Here we have 8 crystals that contain tantalum, and the table gives their density of states near the Fermi level and Fermi velocity as we calculate them with r2SCAN in VASP 6.6.1. The geometry comes from another method: we relax each crystal structure with PBEsol before computing anything else. Unlike the other columns, the mean atomic mass follows from the formula rather than from the calculations.

```
crystal            DOS within 0.2 eV of the Fermi level (states/eV per atom)  mean Fermi velocity (×10⁵ m/s)  mean atomic mass (u)
TiTaRe2 (Pmmm)                                                         0.452                            6.43                   150
ZrTaSi2 (Pmmm)                                                         0.482                            6.20                    82
TaCrN2 (R-3m)                                                          0.489                            4.86                    65
TaAlNi2 (Heusler)                                                      0.541                            3.76                    81
TaNbSi2 (Pmm2)                                                         0.344                            6.83                    83
TiTaSi2 (P-6m2)                                                        0.378                            7.29                    71
TaCu2Rh (P4/mmm)                                                       0.932                            3.19                   103
TaCo2Ir (P4/mmm)                                                       0.627                            3.46                   123
```

TaCu2Rh has the highest density of states near the Fermi level in the table, 0.932 states/eV per atom, and TaNbSi2 has the lowest, 0.344 states/eV per atom. Density of states near the Fermi level and Fermi velocity tend to pull in opposite directions here: a higher density of states near the Fermi level usually comes with a lower Fermi velocity. Not every pair follows it. TiTaSi2 has a density of states near the Fermi level of 0.378 states/eV per atom and TaNbSi2 one of 0.344 states/eV per atom, but the Fermi velocity of TiTaSi2 is 7.29 ×10⁵ m/s, which is higher than the 6.83 ×10⁵ m/s of TaNbSi2. Among these crystals, 3 contain silicon. Their density of states near the Fermi level averages 0.401 states/eV per atom, compared with 0.608 states/eV per atom for the others.